## Log entry, crystals that contain boron: mean nearest-neighbour distance, density, formation energy and density of states near the Fermi level

For this entry we calculated the mean nearest-neighbour distance, density, formation energy and density of states near the Fermi level of 14 crystals that contain boron, using PBEsol as implemented in CP2K.

| crystal | mean nearest-neighbour distance (Å) | density (g/cm³) | formation energy (eV/atom) | DOS within 0.2 eV of the Fermi level (states/eV per atom) |
|---|---|---|---|---|
| Ga3BSb4 (R3m) | 2.53 | 5.516 | 0.1309 | 0.04 |
| InBSbN (R3m) | 1.90 | 6.179 | 0.0963 | 0.13 |
| InBP2 (C2/m) | 2.05 | 4.671 | −0.0444 | 0.20 |
| OsRe2B2 (P4/mbm) | 2.13 | 17.904 | −0.0902 | 0.57 |
| InBAsN (R3m) | 1.84 | 5.899 | −0.1157 | 0.05 |
| WMoSiB (P3m1) | 2.33 | 10.270 | −0.1334 | 0.67 |
| RuRe2B2 (P4/mbm) | 2.12 | 15.377 | −0.1459 | 0.62 |
| FeRe2B2 (P4/mbm) | 2.08 | 15.219 | −0.2857 | 0.72 |
| CoRe2B2 (P4/mbm) | 2.07 | 15.374 | −0.2998 | 0.63 |
| Ru2B3 (P6_3/mmc) | 2.05 | 8.363 | −0.3667 | 0.20 |
| AlPd6BBi (P-6) | 2.42 | 10.905 | −0.3682 | 0.31 |
| MnCo2NiB4 (Pm) | 1.96 | 7.409 | −0.4497 | 0.38 |
| Nb4BTe2C (P-3m1) | 2.42 | 8.175 | −0.5170 | 0.48 |
| LaB6 (Pm-3m) | 1.86 | 4.746 | −0.5386 | 0.12 |

The highest density of states near the Fermi level belongs to FeRe2B2, with 0.72 states/eV per atom, and the lowest density of states near the Fermi level to Ga3BSb4, with 0.04 states/eV per atom. Where the density of states near the Fermi level is higher, the density is usually higher too. For InBP2 and InBAsN the rule breaks down. The density of states near the Fermi level is 0.20 states/eV per atom for InBP2 and 0.05 states/eV per atom for InBAsN, while the density is 4.671 g/cm³ for InBP2 and 5.899 g/cm³ for InBAsN, so the density of InBP2 is lower. Split the table in two: the 4 crystals that contain rhenium average 0.64 states/eV per atom in density of states near the Fermi level, and the rest average 0.26 states/eV per atom.